**Crystals with the half-Heusler structure, calculated band gaps**

For 6 crystals with the half-Heusler structure, the band gaps given below were calculated with PBE, using FLEUR MaX-R8.1. Structural relaxation preceded these calculations and was performed with PBEsol. Unlike the other columns, the mean atomic mass is obtained directly from the formula and not from the calculations.

```
crystal  band gap (eV)  mean atomic mass (u)
LuAuSn           0.000                   164
GdPtBi           0.000                   187
HfPdSn           0.408                   135
TiPdSn           0.497                    91
ZrPdSn           0.500                   105
ZrPtGe           1.260                   120
```

The band gap neither rises nor falls throughout the series TiPdSn 0.497 eV, ZrPdSn 0.500 eV, HfPdSn 0.408 eV, where a single element moves down its group. Where the band gap is larger, the mean atomic mass is mostly lower. Contrary to this tendency, the mean atomic mass of ZrPtGe (120 u) is higher than that of TiPdSn (91 u), even though the band gap of ZrPtGe (1.260 eV) is larger than that of TiPdSn (0.497 eV).